Using PBEsol as implemented in Quantum ESPRESSO 7.5, the density of states near the Fermi level, formation energy and mean nearest-neighbour distance of 9 crystals that contain titanium were calculated. The results are shown below. Unlike the other columns, the mean atomic mass comes from the formula alone and not from the calculations. The calculations say nothing about whether all of these crystals can be made. A number of them are known only in theory.

<table>
<tr><th>crystal</th><th>structure</th><th>mean atomic mass (u)</th><th>DOS within 0.2 eV of the Fermi level (states/eV per atom)</th><th>formation energy (eV/atom)</th><th>mean nearest-neighbour distance (Å)</th></tr>
<tr><td>TiCuAgW</td><td>P4mm</td><td>100.78</td><td>0.866</td><td>0.116</td><td>2.68</td></tr>
<tr><td>HfTi2NbSi4</td><td>Pmmm</td><td>59.93</td><td>0.570</td><td>-0.532</td><td>2.61</td></tr>
<tr><td>TiTaSi2Ge2</td><td>C2</td><td>71.71</td><td>0.292</td><td>-0.497</td><td>2.57</td></tr>
<tr><td>TiSe</td><td>Pnma</td><td>63.42</td><td>0.544</td><td>-1.214</td><td>2.51</td></tr>
<tr><td>TiVSi3Ge</td><td>C2</td><td>42.62</td><td>0.337</td><td>-0.537</td><td>2.51</td></tr>
<tr><td>Ti3W3Si4</td><td>Amm2</td><td>80.75</td><td>0.649</td><td>-0.580</td><td>2.46</td></tr>
<tr><td>TiCoSi</td><td>half-Heusler</td><td>44.96</td><td>1.883</td><td>-0.617</td><td>2.39</td></tr>
<tr><td>Ti2CS</td><td>P6_3/mmc</td><td>34.95</td><td>0.247</td><td>-1.404</td><td>2.22</td></tr>
<tr><td>ZrTi2C3</td><td>I4/mmm</td><td>37.17</td><td>0.137</td><td>-0.858</td><td>2.14</td></tr>
</table>

TiCuAgW shows the largest mean nearest-neighbour distance in the table (2.68 Å), while the smallest belongs to ZrTi2C3 (2.14 Å). As a rule, though with some exceptions, the crystals with the higher formation energies also have the larger mean nearest-neighbour distances. For TiCoSi (formation energy -0.617 eV/atom, mean nearest-neighbour distance 2.39 Å) and TiSe (formation energy -1.214 eV/atom, mean nearest-neighbour distance 2.51 Å), the tendency fails: the higher formation energy belongs to TiCoSi, yet its mean nearest-neighbour distance is smaller.